For 6 sheets that contain tin we have calculated the band gap, effective hole mass and effective electron mass with GLLB-SC, using GPAW 26.7.0, and the results are collected in the following table. All crystal structures had first been relaxed with PBEsol, and the calculations were then carried out on those structures.

```
crystal     band gap (eV)  hole mass (mₑ)  electron mass (mₑ)
GeSnBi4Te8            1.2           0.575               0.118
GeSnBi4Se8            1.0           0.583               0.141
Hf2TiSnS8             1.5           0.399               0.393
ZrHfTiSnS8            1.6           0.404               0.440
Hf2SnS6               2.2           0.475               0.451
Sn3SO6                3.8           1.166               0.534
```

The table suggests that the band gap generally follows the effective electron mass: crystals whose effective electron mass is larger mostly have a band gap that is larger too. The tendency does not hold for GeSnBi4Se8 and GeSnBi4Te8. With a larger effective electron mass (0.141 mₑ against 0.118 mₑ), GeSnBi4Se8 still has a smaller band gap (1.0 eV against 1.2 eV). Of the crystals in the table, Sn3SO6 has the largest effective electron mass, 0.534 mₑ, and GeSnBi4Te8 the smallest, 0.118 mₑ. For the 3 crystals that contain hafnium, the mean effective electron mass is 0.428 mₑ, and for all the others it is 0.264 mₑ.